# Net spin moment per atom outside the frozen 4f shells, formation energy and volume per atom across crystals of space group P-6

Net spin moment per atom outside the frozen 4f shells, formation energy and volume per atom, calculated with PBE+U in VASP, for 7 crystals of space group P-6. Values are below.

```
crystal      net moment per atom, without frozen 4f (μB)  formation energy (eV/atom)  volume per atom (Å³)
EuTmCo12As7                                          0.1                      -0.405                  13.6
GdTmCo12P7                                           0.1                      -0.803                  12.0
GdTmMo12P7                                           0.3                      -0.517                  15.4
PrGdNi12P7                                           0.3                      -0.750                  12.7
NdGdNi12P7                                           0.3                      -0.756                  12.6
NdGdFe12P7                                           0.4                      -0.688                  12.3
GdErMn12P7                                           0.4                      -0.702                  12.8
```

Formation energy runs from -0.803 eV/atom for GdTmCo12P7 up to -0.405 eV/atom for EuTmCo12As7. Trend: larger volume per atom, higher formation energy. It holds for most rows, not all. Compare PrGdNi12P7 and NdGdFe12P7. PrGdNi12P7 has the larger volume per atom, 12.7 Å³ against 12.3 Å³. But its formation energy is lower, -0.750 eV/atom against -0.688 eV/atom.